**Crystals that contain tantalum: calculated bulk modulus and elastic constant C11**

We collect here the bulk modulus and elastic constant C11 of 9 crystals that contain tantalum. Each value was computed with MACE-MPA-0 using MACE.

```
crystal      structure  bulk modulus (GPa)  C11 (GPa)
Hf2Ta3Nb2C7       I4mm               331.7     610.29
Ti2TaNbC4       P4/mmm               307.9     577.84
HfTaAl4C5          R3m               219.2     419.46
Ta2Co9Mo           R3m               232.4     395.65
TaSi7C8            R3m               206.1     391.09
HfTa3P2C2         P3m1               228.4     351.12
Cs2TaNbO6        Fm-3m               166.2     310.47
TaAlCo6          P-6m2               196.7     292.07
MgTaZnRe         F-43m               162.3     189.25
```

The data show a tendency for the bulk modulus and the elastic constant C11 to move together. A crystal with a higher bulk modulus mostly has a higher elastic constant C11. A counterexample is found in Ta2Co9Mo and HfTaAl4C5. With 232.4 GPa against 219.2 GPa, Ta2Co9Mo has the higher bulk modulus. With 395.65 GPa against 419.46 GPa, its elastic constant C11 is still lower than that of HfTaAl4C5. At 610.29 GPa, the elastic constant C11 of Hf2Ta3Nb2C7 is the highest in the set. At 189.25 GPa, that of MgTaZnRe is the lowest. A mean elastic constant C11 of 469.96 GPa is found for the 5 crystals that contain carbon. The other crystals give a mean of 296.86 GPa.